Data brief: band gap and mean nearest-neighbour distance of films that contain aluminium

This brief covers 9 films that contain aluminium. Their band gap and mean nearest-neighbour distance were calculated with PBEsol, run in VASP.

| crystal | crystal structure | film | band gap (eV) | mean nearest-neighbour distance (Å) |
|---|---|---|---|---|
| AlRu(110) | CsCl type | 4.2 Å | 0.00 | 2.56 |
| Al2InAg3(100) | – | 7 Å, Al at the surface | 0.00 | 2.82 |
| TiAl2CoNi2(010) | Amm2 | 6.1 Å | 0.00 | 2.36 |
| Al16Ga2In3(100) | – | 14 Å, Ga at the surface | 0.00 | 2.79 |
| MgAlAg(001) | – | 10 Å, Al at the surface | 0.00 | 2.80 |
| GaAl3N4(100) | Pmn2_1 | 6.3 Å | 2.53 | 1.83 |
| Al3Ru2(001) | – | 7 Å, Al at the surface | 0.00 | 2.52 |
| Sc2AlIn2N5(100) | C2/m | 9.1 Å | 0.00 | 2.11 |
| AlN(110) | rock salt | 8.6 Å | 1.05 | 1.94 |

Where the mean nearest-neighbour distance is larger, the band gap is mostly smaller. The largest mean nearest-neighbour distance belongs to Al2InAg3(100) and the smallest mean nearest-neighbour distance to GaAl3N4(100).